### Longitudinal speed of sound and elastic constant C33 of crystals that contain copper, calculated values

The table lists 8 crystals that contain copper. For each, the longitudinal speed of sound and elastic constant C33 come from LDA calculations run in GPAW 26.7.0.

| crystal | structure | longitudinal speed of sound (km/s) | C33 (GPa) |
|---|---|---|---|
| NaCuSe | P4/nmm | 4.03 | 78.3 |
| SrCu2Se2 | I4/mmm | 4.08 | 127.9 |
| NiCu2Ag | P4/mmm | 5.08 | 216.9 |
| CuIr | P4/mmm | 4.83 | 289.2 |
| InCuO2 | R-3m | 5.51 | 376.5 |
| CuIr | WC type | 5.02 | 425.6 |
| GaCuO2 | R-3m | 6.65 | 559.2 |
| AlCuO2 | R-3m | 7.74 | 637.0 |

The longitudinal speed of sound ranges from 4.03 km/s for NaCuSe to 7.74 km/s for AlCuO2. There is a tendency for the longitudinal speed of sound to be higher in crystals whose elastic constant C33 is higher. An exception is CuIr (P4/mmm): its elastic constant C33 is higher than that of NiCu2Ag (289.2 GPa against 216.9 GPa), yet its longitudinal speed of sound is lower (4.83 km/s against 5.08 km/s).